**Mean nearest-neighbour distance, minimum direct gap and ionisation energy for a set of films with (10-10) faces that contain tellurium**

The following table gives the calculated mean nearest-neighbour distance, minimum direct gap and ionisation energy for each of 14 films with (10-10) faces that contain tellurium. All values were obtained with PBEsol in GPAW.

| crystal | crystal structure | film | mean nearest-neighbour distance (Å) | minimum direct gap (eV) | ionisation energy (eV) |
|---|---|---|---|---|---|
| HgTe(10-10) | wurtzite | 16.0 Å | 2.784 | 0.23 | 4.8 |
| ZnTe(10-10) | P6_3mc | 8.7 Å | 2.527 | 0.51 | 4.4 |
| Sn3Te2Se(10-10) | P-3m1 | 7.6 Å | 2.873 | 0.55 | 4.9 |
| Pb3Te2Se(10-10) | P-3m1 | 7.7 Å | 2.954 | 0.64 | 4.7 |
| Zn3TeS2(10-10) | – | 10 Å, Te at the surface | 2.338 | 0.83 | 4.4 |
| Zn4TeSe3(10-10) | – | 14 Å, Te at the surface | 2.439 | 0.99 | 4.9 |
| Zn2TeO(10-10) | – | 7 Å, O at the surface | 2.135 | 1.07 | 5.4 |
| Zn3TeSe2(10-10) | – | 10 Å, Te at the surface | 2.440 | 1.10 | 4.9 |
| PtTe2(10-10) | CdI2 type | 3.5 Å | 2.614 | 1.23 | 4.7 |
| CdTe(10-10) | wurtzite | 11.9 Å | 2.757 | 1.25 | 5.3 |
| ZnBe3Cd2Te3Se3(10-10) | P31m | 12.2 Å | 2.335 | 1.70 | 5.4 |
| Zn2TeS(10-10) | – | 7 Å, S at the surface | 2.359 | 1.80 | 5.9 |
| Zn2TeSe(10-10) | – | 7 Å, Se at the surface | 2.437 | 1.85 | 5.7 |
| MgTe(10-10) | wurtzite | 4.0 Å | 2.720 | 2.88 | 5.8 |

Among these crystals, MgTe(10-10) has the largest minimum direct gap and HgTe(10-10) the smallest. A general tendency may be observed here: the larger the minimum direct gap, the higher, as a rule, the ionisation energy.

The tendency does not hold in every case. Compare Zn3TeS2(10-10) and HgTe(10-10): the former has the larger minimum direct gap (0.83 eV against 0.23 eV), but its ionisation energy is lower (4.4 eV against 4.8 eV). PtTe2(10-10) and Sn3Te2Se(10-10) provide another counterexample. With 1.23 eV against 0.55 eV, PtTe2(10-10) has the larger minimum direct gap of the two, but its ionisation energy, 4.7 eV, is lower than the value of 4.9 eV for Sn3Te2Se(10-10).